**A table of formation energy and density for crystals of space group P4/mmm that contain bromine**

Here we look at 6 crystals of space group P4/mmm that contain bromine. Their formation energy and density were calculated with LDA, using CP2K 2026.2, and are given in the table.

<table>
<tr><th>crystal</th><th>formation energy (eV/atom)</th><th>density (g/cm³)</th></tr>
<tr><td>Na3I2Br</td><td>-1.515</td><td>3.9</td></tr>
<tr><td>ZnCd2Br4F2</td><td>-1.365</td><td>4.6</td></tr>
<tr><td>Cs2AgBiBr6</td><td>-1.362</td><td>5.1</td></tr>
<tr><td>Rb2AgBiBr6</td><td>-1.295</td><td>4.7</td></tr>
<tr><td>KAgBr2</td><td>-1.198</td><td>4.8</td></tr>
<tr><td>Tl3I2Br</td><td>-0.911</td><td>8.1</td></tr>
</table>

When we compare the formation energy with the density, we see that a higher formation energy usually comes with a higher density. Rb2AgBiBr6 and Cs2AgBiBr6 depart from this pattern. The formation energy is higher for Rb2AgBiBr6 (-1.295 eV/atom) than for Cs2AgBiBr6 (-1.362 eV/atom), yet the density of Rb2AgBiBr6, at 4.7 g/cm³, is lower than the 5.1 g/cm³ found for Cs2AgBiBr6.